Table of density of states near the Fermi level, lattice parameter a and formation energy for crystals of space group P4mm that contain platinum

The table lists the density of states near the Fermi level, lattice parameter a and formation energy of 16 crystals of space group P4mm that contain platinum, calculated with PBE in GPAW 26.7.0.

| crystal | DOS within 0.2 eV of the Fermi level (states/eV per atom) | a (Å) | formation energy (eV/atom) |
|---|---|---|---|
| CoNi2Pt | 1.31 | 2.6343 | −0.01 |
| NiPtRu2 | 1.26 | 2.6950 | 0.02 |
| FeNi2Pt | 1.18 | 2.6491 | −0.07 |
| Fe2CoNi2Pt5 | 1.08 | 2.7136 | −0.15 |
| TiAlCoPt | 0.87 | 3.1393 | −0.68 |
| FeNiPtMo | 0.84 | 2.6858 | −0.12 |
| Co2Cu4PtRu | 0.76 | 2.6542 | 0.08 |
| Co2Cu4PdPt | 0.73 | 2.6839 | 0.03 |
| MnFeNi3Pt3 | 0.72 | 3.8002 | −0.18 |
| Au5Pt3 | 0.67 | 2.8700 | 0.03 |
| Ti2ZnPt | 0.62 | 3.2271 | −0.53 |
| Al3CoNiPt | 0.49 | 2.8730 | −0.70 |
| AlNiAgPt | 0.46 | 2.9680 | −0.24 |
| Ni3PtSi2Ge2 | 0.32 | 3.3093 | −0.34 |
| NiPtSiGe | 0.28 | 3.3710 | −0.35 |
| Pd3PtSi4 | 0.22 | 3.4106 | −0.50 |

A higher density of states near the Fermi level tended to go with a smaller lattice parameter a. MnFeNi3Pt3 and AlNiAgPt went against this. MnFeNi3Pt3 had the higher density of states near the Fermi level, 0.72 states/eV per atom against 0.46 states/eV per atom, but its lattice parameter a, 3.8002 Å, was larger than the 2.9680 Å of AlNiAgPt. Another pair that did not follow the tendency was NiPtRu2 and Co2Cu4PtRu. NiPtRu2 had the higher density of states near the Fermi level (1.26 states/eV per atom versus 0.76 states/eV per atom), but its lattice parameter a was larger, at 2.6950 Å against 2.6542 Å. For the crystals that contain silicon, 3 in all, the mean lattice parameter a came to 3.3636 Å. The others averaged 2.8918 Å.